Below are 11 crystals that contain strontium with their densities of states near the Fermi level. The values come from calculations with r2SCAN, run in VASP. The structures come from an earlier relaxation with PBE. Mean atomic mass is fixed by the formula. It is not an output of the calculations.

```
crystal,DOS within 0.2 eV of the Fermi level (states/eV per atom),mean atomic mass (u)
SrRuN2 (P4/nmm),0.51,54
SrGaNO2 (P4/mmm),1.00,41
Sr2NbFeO6 (P4/mmm),0.13,42
SrHfSb6 (Cm),0.43,125
SrCuO2 (Cmcm),0.17,46
Sr2RuBiO6 (P4/mmm),0.21,58
Sr2TiRuO6 (P4/mmm),0.38,42
BaSrTi2S6 (P4/mmm),0.19,51
Sr2RuPbO6 (I4/m),0.18,58
Sr2Ta2GaIr4 (C2/m),0.47,153
SrAuSi3 (I4mm),0.25,74
```

Knowing the density of states near the Fermi level does not help to predict the mean atomic mass in this set. The density of states near the Fermi level ranges from 0.13 states/eV per atom for Sr2NbFeO6 to 1.00 states/eV per atom for SrGaNO2. Whether all of these crystals can be made is not settled by these calculations. Some are only on paper.